Data brief: band gap and electron affinity of films with (11-20) faces

Below are band gap and electron affinity of 8 films with (11-20) faces. None of the values is measured. They were computed in VASP 6.6.1 with r2SCAN+D4. Structure relaxation used a different method: PBE.

| crystal | crystal structure | film | band gap (eV) | electron affinity (eV) |
|---|---|---|---|---|
| LiCl(11-20) | wurtzite | 5.9 Å | 6.601 | 1.2 |
| GaInAsP(11-20) | P3m1 | 8.3 Å | 1.714 | 3.8 |
| Ga3Sb2As(11-20) | P3m1 | 4.3 Å | 1.317 | 3.9 |
| Cd2SeS(11-20) | P3m1 | 8.6 Å | 2.080 | 4.2 |
| Li2Ga2TeSe3(11-20) | – | 8 Å, Te at the surface | 1.594 | 4.3 |
| GaInSb2(11-20) | P3m1 | 6.8 Å | 0.741 | 4.4 |
| Ga2InSb2As(11-20) | P3m1 | 6.6 Å | 0.529 | 4.5 |
| Si3C(11-20) | P3m1 | 6.8 Å | 0.328 | 4.5 |

- The trend is negative. A larger band gap usually comes with a smaller electron affinity.
- Cd2SeS(11-20) and GaInAsP(11-20) form an exception. Cd2SeS(11-20) has a larger band gap (2.080 eV against 1.714 eV). Its electron affinity is larger all the same (4.2 eV against 3.8 eV).
- No crystal here exceeds LiCl(11-20) in band gap, at 6.601 eV. None falls below Si3C(11-20), at 0.328 eV.